Calculated values (PBEsol, the unnamed code) of the minimum optical phonon frequency, density and maximum zone-centre phonon frequency without LO shift are listed for 9 crystals that contain antimony.

| crystal | min. optical phonon at Γ (cm⁻¹) | density (g/cm³) | max. phonon at Γ, no LO shift (cm⁻¹) |
|---|---|---|---|
| InSbAsN (P3m1) | 68.5 | 6.063 | 449.40 |
| Sb2O3 (P-3m1) | -149.5 | 6.947 | 440.77 |
| Al3SbAsP (Imm2) | 69.1 | 3.569 | 400.27 |
| Al4SbAs3 (Amm2) | 51.9 | 3.873 | 370.40 |
| Al5Sb2As3 (Imm2) | 55.1 | 3.974 | 351.24 |
| AlGa2Sb3 (P3m1) | 28.2 | 5.124 | 322.93 |
| Al5InSb6 (P31m) | 40.6 | 4.527 | 313.16 |
| GaIn2Sb3 (I-4m2) | 37.2 | 5.653 | 201.08 |
| GeSb2Te3Se (Imm2) | -80.9 | 6.147 | 195.22 |

Crystals with a higher density mostly have a lower minimum optical phonon frequency. Counterexample: InSbAsN and Al5InSb6. Density: 6.063 g/cm³ and 4.527 g/cm³. Minimum optical phonon frequency: 68.5 cm⁻¹ and 40.6 cm⁻¹. So InSbAsN has the higher density and yet the higher minimum optical phonon frequency. The highest density belongs to Sb2O3, at 6.947 g/cm³. The lowest belongs to Al3SbAsP, at 3.569 g/cm³. InSbAsN and GeSb2Te3Se have nearly the same density (6.063 g/cm³ and 6.147 g/cm³) but clearly different minimum optical phonon frequencies: 68.5 cm⁻¹ and -80.9 cm⁻¹.

In the table of phonon frequencies, a negative value stands for an imaginary frequency. Such a mode indicates that the structure, as given, is not stable.